**Computed density, volume per atom and band gap across crystals of space group I-42m that contain sulfur**

Calculated density, volume per atom and band gap are given for 8 crystals of space group I-42m that contain sulfur, using LDA as implemented in VASP.

| crystal | density (g/cm³) | volume per atom (Å³) | band gap (eV) |
|---|---|---|---|
| NaAg2SbS4 | 4.28 | 23.710 | 0.5 |
| Zn2GeS4 | 3.95 | 19.916 | 2.3 |
| NaAg2AsS4 | 4.15 | 22.079 | 0.8 |
| NaAg2PS4 | 3.95 | 20.922 | 1.5 |
| ZrZnCu2S4 | 4.54 | 18.854 | 1.1 |
| NaAg2BiS4 | 4.88 | 24.502 | 0.0 |
| Li3PS4 | 2.04 | 18.334 | 2.7 |
| NaNbAg2S4 | 4.19 | 22.794 | 0.7 |

Volumes per atom range from 18.334 Å³ for Li3PS4 to 24.502 Å³ for NaAg2BiS4. Where the volume per atom is larger, the band gap is usually smaller. Compared with ZrZnCu2S4, Zn2GeS4 has a larger volume per atom (19.916 Å³ versus 18.854 Å³) and yet a larger band gap (2.3 eV versus 1.1 eV).